**Crystals that contain manganese: calculated band gap on the k-point mesh and maximum atomic spin moment**

Using VASP with r2SCAN, band gap on the k-point mesh and maximum atomic spin moment were calculated for 8 crystals that contain manganese. The table gives the results. All calculations start from structures relaxed with PBE+U. A gap below 0.1 eV counts as zero. The mean atomic mass is not a calculated result. It follows directly from the formula.

```
crystal              mean atomic mass (u)  gap on the k-point mesh (eV)  max. spin moment of an atom (μB)
RbBaMnO3 (Cmce)                      54.3                           0.0                              3.63
Sr4LaMn5O15 (C2/m)                   40.2                           0.0                              3.06
TaMn2RuO8 (Imm2)                     43.3                           0.1                              3.69
K2Li4Mn2O5 (P2_1/c)                  22.8                           0.9                              4.27
Li2MnP2O8 (C2/c)                     19.9                           1.5                              2.90
Y2MnNiO6 (P2_1/c)                    38.7                           1.8                              2.98
K5MnF9 (Pmc2_1)                      28.1                           1.8                              2.84
Sr2Mg2MnF10 (C2/m)                   31.3                           4.0                              4.61
```

Within this set, the mean atomic mass cannot be read off from the maximum atomic spin moment. The maximum atomic spin moment ranges from 2.84 μB for K5MnF9 to 4.61 μB for Sr2Mg2MnF10.